## Results for crystals of space group R3m that contain phosphorus: Debye temperature and lattice parameter a

The values in this table were calculated, not taken from elsewhere: Debye temperature and lattice parameter a for 16 crystals of space group R3m that contain phosphorus, from PET-MAD-S 1.6+D3(BJ) runs in UPET 0.3.1.

```
crystal,elastic Debye temperature (K),a (Å)
Al2PN,667,3.42
Al7Sb4P3,342,4.13
GaBP2,614,3.50
AlGa4P5,439,3.84
Ga3In2As4P,293,4.08
Al5Sb2P3,386,4.03
Ga5Sb2P3,330,4.02
In2SbP,226,4.36
Al4GaAsP4,474,3.88
In7Sb4P3,219,4.40
ZnAlPS,439,3.83
Al3GaAs3P,390,3.96
Al2AsP,447,3.92
AlGa3In3P7,359,3.97
Al5SbAs3P,372,4.03
B7Sb4P3,599,3.49
```

The lattice parameter a ranged from 3.42 Å for Al2PN up to 4.40 Å for In7Sb4P3. Crystals with a larger lattice parameter a mostly had a lower Debye temperature. This did not hold for Al5Sb2P3 compared with AlGa3In3P7. With a larger lattice parameter a of 4.03 Å against 3.97 Å, Al5Sb2P3 still had a higher Debye temperature, 386 K against 359 K. I split the table into the 4 crystals that contain indium and the remainder. The mean lattice parameter a was 4.20 Å for the first group and 3.84 Å for the second.

Whether all of these crystals can be made was not something the calculations could show, and a few exist only on paper.